Below are 16 point defects in crystals that contain ruthenium. For each, the maximum shift of a host atom, defect formation energy and outward shift of the neighbours were calculated. The calculations used PET-MAD-S 1.6 in UPET.

| crystal | crystal structure | defect | max. shift of a host atom (Å) | defect formation energy (eV) | mean outward shift of neighbours (Å) |
|---|---|---|---|---|---|
| Ru4Si3Ge | R3 | Ru vacancy (next to 1 Ge, 6 Ru and 6 Si), cell of 31 atoms | 0.2 | 1.68 | −0.05 |
| Al2RhRu | P4/mmm | Rh-on-Ru antisite, cell of 32 atoms | 0.0 | −1.03 | 0.02 |
| SrRuBi2 | I4/mmm | Ru vacancy, cell of 31 atoms | 0.3 | −0.45 | −0.23 |
| AlRu | CsCl type | Al vacancy, cell of 31 atoms | 0.0 | 3.28 | −0.05 |
| RuMoN2 | P6_3/mmc | Ru vacancy, cell of 31 atoms | 0.1 | −3.33 | 0.03 |
| AlRhRu | I4mm | Ru vacancy, cell of 26 atoms | 0.1 | 0.86 | 0.00 |
| YRu3B2 | P6/mmm | Y vacancy, cell of 35 atoms | 0.4 | 4.10 | −0.03 |
| TiAlRu2 | P4/mmm | Al-on-Ti antisite, cell of 32 atoms | 0.1 | 0.26 | 0.00 |
| Al4CuRu | R-3m | Cu-on-Ru antisite, cell of 24 atoms | 0.0 | 0.57 | 0.01 |
| TaRu3 | Cu3Au type | Ta vacancy, cell of 31 atoms | 0.1 | 4.49 | −0.07 |
| TaNbRu6 | P4/mmm | Nb vacancy, cell of 31 atoms | 0.1 | 4.33 | −0.06 |
| RuO2 | rutile | O vacancy, cell of 23 atoms | 0.1 | 2.11 | −0.07 |
| Pt5Ru3 | C2/m | Ru vacancy (next to 4 Pt and 8 Ru), cell of 23 atoms | 0.1 | 1.65 | −0.03 |
| PtRuSiGe | P2_1 | Si vacancy, cell of 31 atoms | 0.2 | 1.18 | −0.04 |
| IrRu | Cm | Ir-on-Ru antisite (site 4 of 5), cell of 30 atoms | 0.0 | −0.05 | 0.01 |
| Ti4TaNbRu6 | I4mm | Ta-on-Ti antisite (site 3 of 4), cell of 24 atoms | 0.0 | 1.00 | 0.00 |

The defect formation energy ranges from −3.33 eV for the Ru vacancy in RuMoN2 to 4.49 eV for the Ta vacancy in TaRu3. The outward shift of the neighbours tends to fall as the defect formation energy rises. It is mostly smaller where the defect formation energy is higher. Check the Y vacancy in YRu3B2 and the Ru vacancy in SrRuBi2 for yourself. The Y vacancy in YRu3B2 has the higher defect formation energy (4.10 eV, against −0.45 eV for the Ru vacancy in SrRuBi2), yet its outward shift of the neighbours (−0.03 Å) is larger than that of the Ru vacancy in SrRuBi2 (−0.23 Å). Defect energies refer to exchange of atoms with the pure elements. The defects are neutral.